Using TM in VASP 6.6.1, we calculated the lattice parameter a and Fermi velocity of 11 crystals of space group I4/mmm, which the table below summarizes.

<table>
<tr><th>crystal</th><th>a (Å)</th><th>mean Fermi velocity (×10⁵ m/s)</th></tr>
<tr><td>CuAu2</td><td>2.83</td><td>10.430</td></tr>
<tr><td>Nb2W</td><td>3.24</td><td>5.264</td></tr>
<tr><td>V2W</td><td>3.05</td><td>4.147</td></tr>
<tr><td>TaPd2</td><td>3.34</td><td>3.965</td></tr>
<tr><td>CuPt2</td><td>2.73</td><td>3.519</td></tr>
<tr><td>V2In</td><td>3.19</td><td>3.367</td></tr>
<tr><td>NbPd2</td><td>3.35</td><td>3.272</td></tr>
<tr><td>CuRh2</td><td>2.68</td><td>3.198</td></tr>
<tr><td>Cr2Al</td><td>2.92</td><td>2.829</td></tr>
<tr><td>Pd2Mo</td><td>3.28</td><td>2.039</td></tr>
<tr><td>Pd2W</td><td>3.29</td><td>1.937</td></tr>
</table>

The Fermi velocity is highest for CuAu2 (10.430 ×10⁵ m/s) and lowest for Pd2W (1.937 ×10⁵ m/s). In this table, the Fermi velocity and the lattice parameter a vary largely independently of each other. The mean Fermi velocity is 5.716 ×10⁵ m/s among the 3 crystals that contain copper and 3.353 ×10⁵ m/s among the rest.